### Point defects in crystals that contain platinum: computed change in volume per atom, distance to the site's neighbours and density of states near the Fermi level

Below are the change in volume per atom, distance to the site's neighbours and density of states near the Fermi level of 12 point defects in crystals that contain platinum. These were computed, not measured. We used PBEsol as run in SIESTA.

| crystal | crystal structure | defect | change in volume (%) | mean distance to neighbours (Å) | DOS within 0.4 eV of the Fermi level (states/eV per atom) |
|---|---|---|---|---|---|
| PtBiTe | P2_13 | 25% W | -1.93 | 2.518 | 0.644 |
| ZnPt | P4/mmm | 12.5% Pd | -0.35 | 2.706 | 0.206 |
| In2Pt | antifluorite | Mn-doped, cell of 24 atoms | -0.04 | 2.748 | 0.430 |
| Ni3Pt | Cmmm | 16.7% Cu | 0.82 | 2.558 | 1.406 |
| Ga3Pt2 | P-3m1 | 11.1% Cd | 1.85 | 2.729 | 0.255 |
| PtBi2 | P31m | 16.7% Pb | -0.65 | 2.898 | 0.437 |
| Pt | fcc | 3.7% Ni | -0.93 | 2.727 | 1.552 |
| Al3Cu3AgPt5 | P2/m | 20% Au | 1.70 | 2.752 | 0.282 |
| PtSi | Pnma | 25% Al | 0.61 | 2.625 | 0.209 |
| CaPt2 | cubic Laves | 25% Au | 3.20 | 2.722 | 0.501 |
| Pt2Si | I4/mmm | Sn-doped, cell of 24 atoms | 2.64 | 2.768 | 0.367 |
| In3Pt2Sn | R3m | 16.7% Ag | -1.82 | 2.760 | 0.360 |

In these crystals, the distance to the site's neighbours did not follow the density of states near the Fermi level in any clear way. Of all the crystals, PtBi2 with 16.7% Pb reached the largest distance to the site's neighbours: 2.898 Å. PtBiTe with 25% W had the smallest distance to the site's neighbours: 2.518 Å.